### Results: formation energy, band gap, volume per atom and lattice parameter b of crystals of space group P2/m

The table below lists the formation energy, band gap, volume per atom and lattice parameter b of 13 crystals of space group P2/m, all calculated with PBEsol in ABINIT 10.8.3.

```
crystal     formation energy (eV/atom)  band gap (eV)  volume per atom (Å³)  b (Å)
ScAlCu2O4                        -2.22            2.0                 11.18  3.021
ScInCu2O4                        -1.75            1.4                 13.13  3.255
GaInCu2O4                        -1.23            0.5                 12.24  3.135
CaY2Te2Se2                       -1.70            0.8                 30.45  4.238
TaMo5                            -0.07            0.0                 15.70  4.449
FeRuS4                           -0.67            0.7                 14.04  3.452
Sc3Ga2InN6                       -1.02            1.2                 10.89  3.151
AlGaCu2O4                        -1.74            1.4                 10.38  2.905
WMo5                             -0.01            0.0                 15.43  4.445
ScInN2                           -0.94            1.6                 11.88  3.240
TiMo5                            -0.10            0.0                 15.34  4.413
Zr2HfGeO8                        -3.01            2.3                 11.81  3.159
HfGeSn2O8                        -2.15            1.5                 11.55  3.142
```

TaMo5 has the largest lattice parameter b in the table, at 4.449 Å, while AlGaCu2O4 has the smallest lattice parameter b, at 2.905 Å. The lattice parameter b and the volume per atom go roughly together in this table, in that a larger lattice parameter b usually comes with a larger volume per atom. One exception is Sc3Ga2InN6 against GaInCu2O4: Sc3Ga2InN6 has the larger lattice parameter b (3.151 Å against 3.135 Å), yet its volume per atom is smaller, at 10.89 Å³ compared with 12.24 Å³.